Distance to the site's neighbours and change in volume per atom of point defects in crystals that contain germanium

The distance to the site's neighbours and change in volume per atom of 15 point defects in crystals that contain germanium were computed with GFN1-xTB in tblite. The table collects the results.

\begin{tabular}{lrrrr}
\hline
crystal & crystal structure & defect & mean distance to neighbours (Å) & change in volume (\%) \\
\hline
Ge3Sn2 & Cm & 5.56\% Sb & 2.81 & 1.17 \\
Si2GeSn2 & Imm2 & 25\% In & 2.75 & 3.56 \\
Si7Ge3 & Cm & Bi-doped, cell of 30 atoms & 2.69 & 1.37 \\
Si3Ge3Sn2 & R3m & 16.7\% Ga & 2.63 & 0.80 \\
Si5Ge3Sn2 & R3m & 16.7\% As & 2.58 & -0.54 \\
SiGe11 & P3m1 & Ga-doped, cell of 48 atoms & 2.54 & 0.47 \\
Ge11Sn & P3m1 & P-doped, cell of 48 atoms & 2.54 & -0.31 \\
Si4Ge7Sn & P3m1 & P-doped, cell of 36 atoms & 2.50 & -0.16 \\
SiGe & R3m & Al-doped, +2.4\% biaxial strain in the (0001) plane, cell of 32 atoms & 2.50 & 0.39 \\
Ge4Sn & R3m & As-doped, cell of 30 atoms & 2.49 & -1.16 \\
SiGe3Sn2 & P3m1 & Al-doped, cell of 24 atoms & 2.45 & -1.54 \\
Si4Ge5Sn & Cm & B-doped, cell of 30 atoms & 2.21 & -2.83 \\
Si2Ge3Sn & C222 & B-doped, cell of 24 atoms & 2.19 & -3.66 \\
Ge3Sn & Pmn2\_1 & 16.7\% B & 2.18 & -12.16 \\
Si6GeSn & P-42m & B-doped, cell of 32 atoms & 2.12 & -3.48 \\
\hline
\end{tabular}

- The distance to the site's neighbours ranges from 2.12 Å for B-doped Si6GeSn to 2.81 Å for Ge3Sn2 with 5.56% Sb.
- There is a tendency for the change in volume per atom to increase with the distance to the site's neighbours.
- Si5Ge3Sn2 with 16.7% As and Al-doped SiGe go against this tendency. The distance to the site's neighbours of Si5Ge3Sn2 with 16.7% As is larger (2.58 Å against 2.50 Å), yet its change in volume per atom is smaller (-0.54 % against 0.39 %).
- B-doped Si2Ge3Sn and Ge3Sn with 16.7% B are close in distance to the site's neighbours (2.19 Å, 2.18 Å) but not in change in volume per atom (-3.66 %, -12.16 %).